## Films that contain oxygen: electron affinity and band gap

Below are PW91 results for 11 films that contain oxygen. The calculations were run in VASP and give the electron affinity and band gap of each crystal. The geometries used here come from an earlier relaxation with PBE.

```json
[
  {"crystal": "Ba2HfO4(001)", "crystal structure": "I4/mmm", "film": "20.4 Å", "electron affinity (eV)": 1.010, "band gap (eV)": 2.74},
  {"crystal": "HfO2(100)", "crystal structure": "Pca2_1", "film": "5.3 Å", "electron affinity (eV)": 3.220, "band gap (eV)": 4.09},
  {"crystal": "LiNbO3(11-20)", "crystal structure": "R3c", "film": "10.4 Å", "electron affinity (eV)": 3.595, "band gap (eV)": 3.15},
  {"crystal": "LuScO3(001)", "crystal structure": "C2/m", "film": "17.6 Å", "electron affinity (eV)": 2.366, "band gap (eV)": 3.79},
  {"crystal": "LiAlO2(11-20)", "crystal structure": "R-3m", "film": "12.7 Å", "electron affinity (eV)": 2.327, "band gap (eV)": 3.58},
  {"crystal": "LaTi2TaO8(100)", "crystal structure": "I-4m2", "film": "3.5 Å", "electron affinity (eV)": 4.153, "band gap (eV)": 2.79},
  {"crystal": "Ba2LaNbO6(010)", "crystal structure": "C2/m", "film": "6.1 Å", "electron affinity (eV)": 2.433, "band gap (eV)": 2.20},
  {"crystal": "Cu2O(111)", "crystal structure": "Pn-3m", "film": "9.9 Å", "electron affinity (eV)": 4.433, "band gap (eV)": 0.50},
  {"crystal": "TiO2(001)", "crystal structure": "rutile", "film": "4.5 Å", "electron affinity (eV)": 4.177, "band gap (eV)": 1.31},
  {"crystal": "Ta2O5(010)", "crystal structure": "Cmmm", "film": "19.7 Å", "electron affinity (eV)": 4.737, "band gap (eV)": 0.94},
  {"crystal": "Li2TaSbO6(11-20)", "crystal structure": "R-3", "film": "5.2 Å", "electron affinity (eV)": 4.190, "band gap (eV)": 2.50}
]
```

- Band gap and electron affinity tend to move in opposite directions. Where the band gap is larger, the electron affinity is usually smaller.
- The trend does not hold for HfO2(100) and Ba2HfO4(001). HfO2(100) has a larger band gap than Ba2HfO4(001) (4.09 eV and 2.74 eV). Its electron affinity of 3.220 eV is still larger than the 1.010 eV of Ba2HfO4(001).
- Another exception is found for LaTi2TaO8(100) and Ba2LaNbO6(010). The band gap of LaTi2TaO8(100) is larger, at 2.79 eV compared with 2.20 eV for Ba2LaNbO6(010). Yet the electron affinity of LaTi2TaO8(100) is larger, at 4.153 eV compared with 2.433 eV.
- The band gap of Ba2HfO4(001) (2.74 eV) is close to that of LaTi2TaO8(100) (2.79 eV). The electron affinity, however, is 1.010 eV for Ba2HfO4(001) and 4.153 eV for LaTi2TaO8(100).